This report covers 12 crystals that contain titanium. Their formation energy and density were obtained from r2SCAN calculations carried out in the unnamed plane-wave code and are given in the following table.

```
crystal,structure,formation energy (eV/atom),density (g/cm³)
ZrTiGe2O6,Pmm2,-2.35,4.739
Zr3HfTi2N6,Cm,-1.89,7.813
Ti3Al2MoN2,P3m1,-1.05,5.128
Ti5Al2C3,R-3m,-0.89,4.160
ZrHfTi2Si4,P-1,-0.83,6.162
TiNiSi,half-Heusler,-0.82,5.256
LaTiPt2,Heusler,-0.72,11.672
Ti2AlIr,P4/mmm,-0.63,8.492
Ti2V2Si4As3P,I4mm,-0.56,5.320
ZrTi2NbSi8,Amm2,-0.53,4.663
TiV2Si6,C222,-0.48,4.531
TiPbN2,P-6m2,0.05,7.759
```

The values of density and formation energy do not appear to be related in any systematic way here. An almost identical density, 4.739 g/cm³ for ZrTiGe2O6 and 4.663 g/cm³ for ZrTi2NbSi8, does not lead to a similar formation energy. The values are −2.35 eV/atom and −0.53 eV/atom.

Calculations of this type do not indicate whether each of these crystals can be synthesised. Some are known only on paper.